For each of 10 crystals that contain cerium, the table gives the maximum atomic spin moment, degree of spin polarisation near the Fermi level and density of states near the Fermi level as calculated with LDA in GPAW. All structures were relaxed with PBEsol before these calculations.

| crystal | structure | max. spin moment of an atom (μB) | degree of spin polarisation (%) | DOS within 0.2 eV of the Fermi level (states/eV per atom) |
|---|---|---|---|---|
| Rb3CeF6 | Fm-3m | 0.838 | 96.22 | 1.139 |
| Ce2CuO4 | I4/mmm | 0.488 | 69.04 | 1.714 |
| CeAl2Ni | Cmcm | 0.422 | 59.38 | 2.043 |
| CeCdPd | P-62m | 0.516 | 57.36 | 2.620 |
| CeAu2Si2 | I4/mmm | 0.574 | 74.51 | 1.882 |
| CeCoRu | Imma | 0.554 | 26.93 | 1.511 |
| CeHgPd | P-62m | 0.400 | 51.76 | 2.644 |
| CeFeRu | Imma | 1.645 | 30.26 | 1.380 |
| CePt | Cmcm | 0.344 | 47.59 | 3.221 |
| CeTl3F6 | Fm-3m | 0.628 | 79.49 | 1.139 |

As a tendency, a larger maximum atomic spin moment goes with a lower density of states near the Fermi level. Compare CeFeRu with CeTl3F6: the maximum atomic spin moment is 1.645 μB against 0.628 μB, so larger for CeFeRu, while the density of states near the Fermi level of CeFeRu is higher, 1.380 states/eV per atom against 1.139 states/eV per atom. CeFeRu has the largest maximum atomic spin moment (1.645 μB), while CePt has the smallest maximum atomic spin moment (0.344 μB).